The defect formation energy, maximum shift of a host atom, outward shift of the neighbours and density of states near the Fermi level of 12 point defects in crystals that contain nitrogen are shown below. They were computed with the unnamed plane-wave code at the PBE level.

| crystal | crystal structure | defect | defect formation energy (eV) | max. shift of a host atom (Å) | mean outward shift of neighbours (Å) | DOS within 0.4 eV of the Fermi level (states/eV per atom) |
|---|---|---|---|---|---|---|
| TaNbVN3 | Amm2 | V vacancy, cell of 29 atoms | 3.90 | 0.2 | 0.13 | 0.30 |
| Zr4CN3 | Pmmm | N vacancy (site 1 of 2), cell of 31 atoms | 2.92 | 0.1 | 0.07 | 0.32 |
| Sc5PN4 | R-3m | Sc vacancy (site 2 of 3), cell of 29 atoms | 5.87 | 0.2 | 0.16 | 0.10 |
| VMoN2 | P6_3/mmc | V vacancy, cell of 31 atoms | 4.28 | 0.1 | 0.07 | 0.41 |
| Ta2VN3 | P3 | V vacancy (6-fold site), cell of 35 atoms | 3.27 | 0.1 | 0.08 | 0.24 |
| Nb3CN2 | P-6m2 | Nb vacancy (next to 3 C and 3 N), cell of 23 atoms | 4.05 | 0.1 | 0.12 | 0.34 |
| Ta2NbVN4 | Cm | Ta vacancy (site 1 of 2), cell of 23 atoms | 3.31 | 0.1 | 0.09 | 0.28 |
| WMoN2 | P6_3/mmc | W vacancy, +0.75% biaxial strain in the (0001) plane, cell of 31 atoms | -0.92 | 0.1 | 0.00 | 0.40 |
| HfTi2N3 | P2/m | N vacancy (site 3 of 4), cell of 23 atoms | 2.48 | 0.1 | 0.08 | 0.42 |
| Zr4HfC2N3 | R3m | Zr vacancy (site 1 of 4), cell of 29 atoms | 5.19 | 0.1 | 0.11 | 0.22 |
| MoN | P6_3/mmc | N vacancy, cell of 31 atoms | 1.24 | 0.1 | 0.00 | 0.44 |
| HfW5N6 | P-31m | W vacancy (site 3 of 3), cell of 35 atoms | -1.17 | 0.1 | 0.03 | 0.36 |

The lowest density of states near the Fermi level is found for the Sc vacancy in Sc5PN4, with 0.10 states/eV per atom. The highest is found for the N vacancy in MoN, with 0.44 states/eV per atom. The table shows a tendency. The higher the density of states near the Fermi level, the smaller the outward shift of the neighbours, in most cases. The tendency does not hold for the Nb vacancy in Nb3CN2 and the V vacancy in Ta2VN3. The density of states near the Fermi level of the Nb vacancy in Nb3CN2 is higher: 0.34 states/eV per atom against 0.24 states/eV per atom. But its outward shift of the neighbours is larger: 0.12 Å against 0.08 Å.

Only neutral defects are considered. The pure elements serve as the source and sink of the exchanged atoms.